## Elastic constant C13, elastic constant C44, mean nearest-neighbour distance and elastic constant C11 across crystals that contain manganese

Here are elastic constant C13, elastic constant C44, mean nearest-neighbour distance and elastic constant C11 for 11 crystals that contain manganese. All values come from PET-OMat-S calculations run in UPET 0.3.1.

```
crystal      structure  C13 (GPa)  C44 (GPa)  mean nearest-neighbour distance (Å)  C11 (GPa)
MnHg3           P4/mmm      54.18       12.8                               3.1195      51.41
Mn3CoTe4         P-3m1      35.40       29.9                               2.7588      79.29
MnFeNi3Pd3       P-4m2     128.87       95.1                               2.5836     215.54
MnZnGe          P4/nmm      60.25       39.4                               2.5283     158.66
MnCo7           P4/mmm      84.58      119.0                               2.4743     179.95
MnCo6Ni5          P3m1      73.26       74.4                               2.4590     300.37
MnFe2Co         P4/mmm     155.17      118.0                               2.4479     269.30
Mn3Fe3Sn2N2      P-4m2      59.14       43.3                               2.1241     164.12
Mn6AlAgC2       P4/mmm      80.66       65.3                               2.0893     264.75
VMnCrAlO6           R3     118.56       74.5                               1.9339     261.33
MnAs2O6          P-31m      56.97       41.0                               1.9086     311.63
```

Roughly speaking, elastic constant C11 runs against mean nearest-neighbour distance: a larger mean nearest-neighbour distance mostly goes with a lower elastic constant C11. Not every pair follows it. For MnCo6Ni5 the mean nearest-neighbour distance is 2.4590 Å and for VMnCrAlO6 it is 1.9339 Å, but the elastic constant C11 of MnCo6Ni5 (300.37 GPa) is higher than that of VMnCrAlO6 (261.33 GPa). MnHg3 comes out with the largest mean nearest-neighbour distance, 3.1195 Å. The smallest mean nearest-neighbour distance belongs to MnAs2O6, at 1.9086 Å.

Keep in mind that these calculations say nothing about whether every crystal here can actually be made. Some exist only on paper.